Films with (11-20) faces: surface energy and mean nearest-neighbour distance

The values in the table are computed ones: the surface energy and mean nearest-neighbour distance of 8 films with (11-20) faces, from EAM runs in LAMMPS.

```
crystal,crystal structure,film,surface energy (J/m²),mean nearest-neighbour distance (Å)
Ag3Pd(11-20),P-6m2,5.6 Å,1.2,2.723
Al3Co(11-20),R-3m,4.2 Å,2.0,2.529
Ag3Au(11-20),R-3m,7.2 Å,1.1,2.782
FeNi(11-20),WC type,3.7 Å,1.8,2.431
FeCoPt(11-20),P3m1,4.0 Å,2.6,2.490
AgAu2(11-20),P-3m1,5.8 Å,1.1,2.737
AlCu(11-20),R-3m,8.2 Å,1.4,2.570
Al2Cu(11-20),CdI2 type,5.7 Å,1.3,2.523
```

A lower surface energy is usually found in the crystals with a larger mean nearest-neighbour distance, although not in every case. Compare Al3Co(11-20) with FeNi(11-20). Although Al3Co(11-20) has a larger mean nearest-neighbour distance (2.529 Å versus 2.431 Å), its surface energy is higher (2.0 J/m² versus 1.8 J/m²). In the mean nearest-neighbour distance column the two ends are Ag3Au(11-20) and FeNi(11-20): Ag3Au(11-20) has the largest mean nearest-neighbour distance with 2.782 Å, and FeNi(11-20) the smallest mean nearest-neighbour distance with 2.431 Å. The mean nearest-neighbour distance of Al3Co(11-20) (2.529 Å) is very close to that of Al2Cu(11-20) (2.523 Å), while the surface energy is clearly different: 2.0 J/m² for Al3Co(11-20) and 1.3 J/m² for Al2Cu(11-20).